**Single layers that contain selenium and their calculated minimum direct gap and ionisation energy**

The table lists the minimum direct gap and ionisation energy of 9 single layers that contain selenium, all calculated with r2SCAN in VASP 6.6.1. Structure relaxation was done first, with PBE+D3(BJ), and the values here build on those structures.

| crystal | minimum direct gap (eV) | ionisation energy (eV) |
|---|---|---|
| Y2Se3 | 2.902 | 7.07 |
| Zr2Hf2Se3S5 | 1.012 | 6.19 |
| Hf3Se2S4 | 1.328 | 6.17 |
| GaSe | 2.613 | 6.12 |
| Pt5Se8S2 | 1.574 | 5.96 |
| HfSe2 | 1.791 | 5.81 |
| W5Se4S6 | 1.940 | 5.58 |
| Bi2Te2Se | 1.503 | 5.58 |
| Sb2Se3 | 1.083 | 5.33 |

The largest minimum direct gap belongs to Y2Se3, at 2.902 eV, and the smallest minimum direct gap to Zr2Hf2Se3S5, at 1.012 eV. In this table, ionisation energy and minimum direct gap show no clear relation.